### Crystals that contain copper: density, formation energy and volume per atom

Listed here are 9 crystals that contain copper with their density, formation energy and volume per atom. The values come from calculations with rev-vdW-DF2, run in VASP. Unlike the other columns, the mean atomic mass requires no calculation beyond the formula.

```
crystal    structure  mean atomic mass (u)  density (g/cm³)  formation energy (eV/atom)  volume per atom (Å³)
MgCuO2        P4/nmm                  30.0              3.8                     −1.5006                 13.25
FeCuO4          Amm2                  30.6              5.2                     −0.6951                  9.74
Ga2CuSiO6      P-6m2                  32.7              5.0                     −1.7561                 10.77
MgCu3O4         I4mm                  34.9              4.8                     −1.0303                 12.11
CdCu2SnO4       I4mm                  52.8              6.9                     −0.8676                 12.67
CdCu2SnO4       P4mm                  52.8              6.2                     −0.7863                 14.07
Cu3Sn5O8        P4mm                  57.0              5.7                     −1.1029                 16.52
CuBiCl2O        Cmcm                  71.9              6.3                     −0.8913                 18.89
NiCuAgSn      Pmn2_1                  87.2              9.6                     −0.0081                 15.13
```

- Crystals with a higher mean atomic mass tend to have a larger volume per atom as well.
- Compared with MgCuO2, Ga2CuSiO6 has a higher mean atomic mass, 32.7 u against 30.0 u. Even so, its volume per atom of 10.77 Å³ is smaller than that of MgCuO2, 13.25 Å³.
- CuBiCl2O shows the largest volume per atom in the table (18.89 Å³), while FeCuO4 shows the smallest (9.74 Å³).